For 7 crystals that contain tellurium, the table gives the effective hole mass and minimum direct gap as calculated with r2SCAN+D3(BJ) using VASP 6.6.1.

```
crystal             hole mass (mₑ)  minimum direct gap (eV)
Bi2Sb4Te9 (Cm)               0.118                      0.4
Bi4Te4SeS (P2/m)             0.197                      0.6
Ga2In6Te3Se5 (Pm)            0.216                      0.6
WMoTe4 (Cm)                  1.342                      1.1
Bi6Te3Se4S2 (C2/m)           0.398                      1.2
MoTeSe (P-3m1)               1.137                      1.3
Mo3TeSe5 (Cm)                0.987                      1.5
```

In most cases, a crystal with a larger effective hole mass also has a larger minimum direct gap. One exception is WMoTe4. It has a larger effective hole mass than Mo3TeSe5, 1.342 mₑ against 0.987 mₑ, but a smaller minimum direct gap, 1.1 eV against 1.5 eV.

For the 3 crystals that contain molybdenum, the mean minimum direct gap comes to 1.3 eV. For the others it comes to 0.7 eV. The largest minimum direct gap is found for Mo3TeSe5 and the smallest for Bi2Sb4Te9, with 1.5 eV and 0.4 eV.

These calculations say nothing about whether every crystal listed can be made, and some are known only on paper.